Substitution energy and density of states near the Fermi level of point defects in crystals that contain cobalt

9 point defects in crystals that contain cobalt listed. Their substitution energy and density of states near the Fermi level were calculated with PBEsol, run in SIESTA 5.4.2.

| crystal | crystal structure | defect | substitution energy (eV) | DOS within 0.4 eV of the Fermi level (states/eV per atom) |
|---|---|---|---|---|
| Co5Pd | R32 | Ru-doped, cell of 24 atoms | 0.7 | 1.0 |
| CoCuBC | Amm2 | Ru-doped, cell of 32 atoms | 0.5 | 0.5 |
| ZnCoO2 | R-3m | Cr-doped, cell of 28 atoms | -2.2 | 0.5 |
| CoNi3Si8 | Pm-3m | Mn-doped, cell of 24 atoms | 0.4 | 0.2 |
| Al6CoNiCu2 | P3m1 | Au-doped, cell of 30 atoms | -0.3 | 0.2 |
| LiCo2O4 | Imma | Cu-doped, cell of 28 atoms | 2.3 | 0.7 |
| HfCo2 | cubic Laves | Pt-doped, cell of 24 atoms | -0.8 | 1.3 |
| Cr2CoO4 | spinel | Mg-doped, cell of 28 atoms | -4.5 | 0.5 |
| CoSi2 | I4/mmm | Ge-doped, +1% biaxial strain in the (001) plane, cell of 24 atoms | 0.8 | 0.4 |

Checked substitution energy against density of states near the Fermi level. No clear relation in this set. The substitution energy of Cu-doped LiCo2O4 is the highest here, 2.3 eV. That of Mg-doped Cr2CoO4 is the lowest, -4.5 eV.